In this example, 11 zinc-doped crystals are compared. Their change in volume per atom and density of states near the Fermi level were calculated with PBE, using VASP.

| crystal | crystal structure | defect | change in volume (%) | DOS within 0.4 eV of the Fermi level (states/eV per atom) |
|---|---|---|---|---|
| AlB4PN4 | R3m | Zn-doped, cell of 40 atoms | 1.4 | 0.07 |
| Al2NiCu | P4/mmm | Zn-doped, cell of 32 atoms | 0.8 | 0.23 |
| Al6Re | Cmcm | Zn-doped, cell of 28 atoms | −0.1 | 0.26 |
| Ga3CoCu | P3m1 | Zn-doped, cell of 30 atoms | 2.1 | 0.31 |
| Co2NiSi6 | P-3m1 | Zn-doped, cell of 36 atoms | 0.8 | 0.31 |
| Hf4AlInC2 | P-6m2 | Zn-doped, cell of 32 atoms | −0.7 | 0.34 |
| AlCo | P4/mmm | Zn-doped, −0.5% biaxial strain in the (001) plane, cell of 32 atoms | 0.0 | 0.42 |
| FeCoSi4 | R-3m | Zn-doped, cell of 24 atoms | 2.3 | 0.44 |
| Ni5Te8 | P-3m1 | Zn-doped, cell of 26 atoms | 0.9 | 0.62 |
| AlPt3 | Cu3Au type | Zn-doped, cell of 32 atoms | 0.1 | 0.64 |
| Fe4Co3Ni | Im-3m | Zn-doped, cell of 32 atoms | 0.5 | 0.91 |

The largest change in volume per atom in the table is found for Zn-doped FeCoSi4 (2.3 %), and the smallest change in volume per atom for Zn-doped Hf4AlInC2 (−0.7 %). In this table, change in volume per atom and density of states near the Fermi level are not related in any clear way.